Calculated shear modulus and transverse speed of sound of crystals that contain silicon

We report the calculated shear modulus and transverse speed of sound of 15 crystals that contain silicon. All values come from MACE-MPA-0 runs in MACE.

| crystal | structure | shear modulus (GPa) | transverse speed of sound (km/s) |
|---|---|---|---|
| V2Mo2Si5Ge3 | Amm2 | 136 | 4.564 |
| Li8SiGeO8 | Amm2 | 52 | 4.414 |
| Si3Ge | R-3m | 46 | 3.854 |
| HfSiSn2O8 | P-1 | 110 | 3.808 |
| TaCr3Si4 | R3 | 87 | 3.539 |
| Si3SnC2 | Cmc2_1 | 50 | 3.418 |
| Hf2Si2SeS | P4mm | 90 | 3.284 |
| HfCo3Si4 | Pm | 61 | 2.796 |
| Si3Ge3Sn2 | Cm | 29 | 2.545 |
| CoNiPtSi6 | Imm2 | 38 | 2.448 |
| AlAgSiS4 | I-4 | 18 | 2.400 |
| Zr2Pt2SiGe3 | Pmm2 | 54 | 2.341 |
| Co5Si3Ge2 | P2/m | 42 | 2.308 |
| FeSiPb | Ima2 | 33 | 1.883 |
| SiSn3 | P-4m2 | 14 | 1.652 |

A higher transverse speed of sound mostly goes with a higher shear modulus. The trend does not hold for Li8SiGeO8 and Hf2Si2SeS. Although the transverse speed of sound of Li8SiGeO8 is higher (4.414 km/s versus 3.284 km/s), its shear modulus, 52 GPa, is lower than that of Hf2Si2SeS, 90 GPa. Likewise, Si3Ge combines a higher transverse speed of sound than HfCo3Si4 (3.854 km/s vs. 2.796 km/s) with a lower shear modulus (46 GPa vs. 61 GPa). Si3Ge and HfSiSn2O8 have nearly the same transverse speed of sound (3.854 km/s and 3.808 km/s) but clearly different shear moduli (46 GPa and 110 GPa). Crystals that contain hafnium, 3 in number, average 87 GPa in shear modulus, while the rest average 50 GPa.